### Summary of defect formation energy and maximum gap near the Fermi level across point defects in crystals that contain germanium

The table lists defect formation energy and maximum gap near the Fermi level for 16 point defects in crystals that contain germanium, calculated with PBE in Quantum ESPRESSO.

```
crystal	crystal structure	defect	defect formation energy (eV)	max. gap near the Fermi level (eV)
GeSe2	I-42d	Se vacancy, cell of 23 atoms	0.9	1.0
Si5Ge3	C2/c	Ge-on-Si antisite (site 3 of 3), cell of 32 atoms	0.0	0.6
Ge2SiN4	I-42d	Ge vacancy, cell of 27 atoms	7.8	1.5
Si2Ge3SnN8	Pm	Sn-on-Si antisite (site 2 of 2), cell of 28 atoms	4.2	1.9
GeAsSe	–	Se-on-Ge antisite (site 1 of 2), sheet, cell of 24 atoms	1.9	0.8
Ge3N4	P6_3/m	Cu interstitial, cell of 29 atoms	3.1	1.3
Hf4Si2GeSnO16	P-4m2	Hf vacancy (site 1 of 3), cell of 23 atoms	16.0	3.0
Al2Ga2GeO8	C2/m	Ge-on-Ga antisite, cell of 26 atoms	2.4	2.4
SiGeO4	P2_1/c	Ge-on-Si antisite, cell of 36 atoms	3.1	2.6
HfGeSn2O8	Cmm2	H interstitial, cell of 25 atoms	1.0	1.7
GeTe	R3m	Ge vacancy, cell of 31 atoms	0.6	0.6
Si7Ge3	Cm	Ge-on-Si antisite (site 4 of 7), cell of 30 atoms	0.0	0.7
Si2GeN4	P2_1/m	Ge-on-Si antisite (site 2 of 2), cell of 28 atoms	2.6	3.5
ZnGeP2	I-42d	Zn-on-Ge antisite, cell of 32 atoms	1.0	0.9
Si3Ge	R3m	Si-on-Ge antisite, cell of 28 atoms	0.0	0.6
Ga4GeO8	C2/m	Ge-on-Ga antisite (4-fold site), cell of 26 atoms	2.1	1.8
```

Mean maximum gap near the Fermi level: 2.3 eV for the 5 crystals that contain oxygen, 1.2 eV for the rest. Crystals with a higher defect formation energy mostly have a larger maximum gap near the Fermi level. The Ge vacancy in Ge2SiN4 and the Ge-on-Ga antisite in Al2Ga2GeO8 run against this: the Ge vacancy in Ge2SiN4 has the higher defect formation energy (7.8 eV against 2.4 eV), yet its maximum gap near the Fermi level is smaller, 1.5 eV against 2.4 eV.

For each defect: neutral charge, atoms added or removed via the pure elements.